The table lists the formation energy and band gap of 18 crystals of three elements, calculated with r2SCAN+D3(BJ) in VASP. The mean atomic mass is not a calculated result but follows from the formula.

```
crystal           mean atomic mass (u)  formation energy (eV/atom)  band gap (eV)
Bi4Te3Se3 (R3m)                 145.56                     −0.3641          0.457
TaPtTe5 (Cmcm)                  144.86                     −0.3901          0.000
Mg2CdBi2 (P-3m1)                115.80                     −0.1200          0.000
Sn4Te3Se5 (P3m1)                104.37                     −0.1016          0.000
Sr2AuP (Heusler)                100.80                     −1.0546          0.815
AlIn7Se8 (Cm)                    91.41                     −0.6795          1.036
Mo5Te2Se8 (Cm)                   91.11                     −0.6530          0.960
ZrHfBr8 (P2)                     90.89                     −1.8222          3.153
Zr3NbSe8 (Pmm2)                  83.20                     −1.2714          0.000
Ca4CI4 (I4/mmm)                  75.55                     −1.2755          0.306
Ta3NbS8 (P-3m1)                  74.35                     −1.2474          0.000
Sb2AsO2 (C2/m)                   70.09                     −0.8316          0.430
VMo3S8 (Pmm2)                    49.61                     −1.0508          0.000
HgGeF6 (P4/mmm)                  48.40                     −1.9287          0.000
Al4Se3S3 (P2/m)                  44.10                     −1.0611          1.030
NbPS4 (Cm)                       42.02                     −0.6347          0.751
MgGeO3 (R-3)                     28.99                     −2.4485          4.889
B2AsN (Cmm2)                     27.64                      0.0091          0.528
```

Sorting by mean atomic mass gives no clear order in band gap. The band gap of Mo5Te2Se8 is 0.960 eV and that of ZrHfBr8 is 3.153 eV, although their mean atomic mass is nearly the same: 91.11 u against 90.89 u.